In the following table, 12 crystals of space group R3m are compared by their minimum direct gaps, as calculated with PBEsol in VASP. The mean atomic mass is not a calculated result but follows directly from the chemical formula.

| crystal | minimum direct gap (eV) | mean atomic mass (u) |
|---|---|---|
| TiSnPb2O6 | 2.7 | 67.70 |
| SrSnS3 | 0.7 | 60.50 |
| LiInPI | 1.0 | 69.91 |
| Ti2NiPtSn2 | 1.0 | 97.82 |
| CdPbSe2 | 1.5 | 119.39 |
| Al4GaSb3P2 | 0.2 | 60.49 |
| Bi3AsS3 | 1.4 | 114.01 |
| Hf3CO8 | 3.6 | 56.29 |
| MgCd3S4 | 1.3 | 61.22 |
| AgBS2 | 0.8 | 45.70 |
| RbClO3 | 5.1 | 33.78 |
| LiZn5O3F5 | 1.8 | 34.06 |

No clear relation between the mean atomic mass and the minimum direct gap is apparent in this table. The 4 crystals that contain oxygen have a mean minimum direct gap of 3.3 eV, compared with 1.0 eV for the rest.